Calculated band gap, ionisation energy and electron affinity of sheets that contain platinum

The following table contains calculated band gap, ionisation energy and electron affinity for 11 sheets that contain platinum. All calculations used PBE and were run in CP2K. Structural relaxation had been carried out with PBE+D3(BJ) before the present calculations.

| crystal | form | band gap (eV) | ionisation energy (eV) | electron affinity (eV) |
|---|---|---|---|---|
| PtO2 | single layer | 1.7 | 6.9 | 5.275 |
| PtS2 | turned 180°, S over S | 1.4 | 6.0 | 4.582 |
| HfPt2S6 | single layer | 1.3 | 6.2 | 4.824 |
| Pt2SnSe6 | single layer | 1.1 | 5.4 | 4.317 |
| PtSn2Se4S2 | single layer | 1.1 | 5.7 | 4.618 |
| PtSnS4 | 3 layers | 1.0 | 6.1 | 5.171 |
| Hf4PtSe2S8 | single layer | 0.9 | 6.0 | 5.052 |
| PtSnSe4 | single layer | 0.9 | 5.5 | 4.652 |
| PtSe2 | parallel, Se over Se | 0.9 | 5.2 | 4.347 |
| HfPt2Se6 | single layer | 0.8 | 5.3 | 4.483 |
| VPt2Se6 | 2 layers | 0.2 | 5.0 | 4.781 |

In most cases, a crystal whose ionisation energy is higher also has a band gap that is larger. A comparison of Hf4PtSe2S8 and Pt2SnSe6 runs against this tendency. Hf4PtSe2S8 has the higher ionisation energy of the two (6.0 eV against 5.4 eV), while its band gap (0.9 eV) is smaller than that of Pt2SnSe6 (1.1 eV).

A mean band gap of 0.8 eV is found for the 7 crystals that contain selenium, and a mean of 1.4 eV for all others. The band gap ranges from 0.2 eV for VPt2Se6 to 1.7 eV for PtO2.